Here are calculated values for 9 crystals of space group C2 that contain germanium, covering density of states near the Fermi level and formation energy, obtained with r2SCAN using GPAW. The mean atomic mass given in the table is derived from the formula alone.

| crystal | mean atomic mass (u) | DOS within 0.2 eV of the Fermi level (states/eV per atom) | formation energy (eV/atom) |
|---|---|---|---|
| HfWSi2Ge2 | 93.96 | 0.2 | −0.1873 |
| TiNbSi3Ge | 49.61 | 0.3 | −0.4699 |
| Ta2SiGe3 | 101.31 | 0.3 | −0.2107 |
| TiNbSi2Ge2 | 57.03 | 0.3 | −0.4255 |
| TiTaSi2Ge2 | 71.71 | 0.3 | −0.3719 |
| Ta3Si5Ge | 83.99 | 0.3 | −0.3996 |
| Ti2SiGe3 | 56.95 | 0.3 | −0.4176 |
| ZrTiSi3Ge | 49.33 | 0.3 | −0.4675 |
| TiVSi2Ge2 | 50.04 | 0.3 | −0.3347 |

Crystals with a higher formation energy tend to have a higher mean atomic mass as well, though the trend is not strict. This does not hold for TiVSi2Ge2 and TiNbSi2Ge2: the formation energy of TiVSi2Ge2 is higher (−0.3347 eV/atom compared with −0.4255 eV/atom), but its mean atomic mass is lower, 50.04 u against 57.03 u.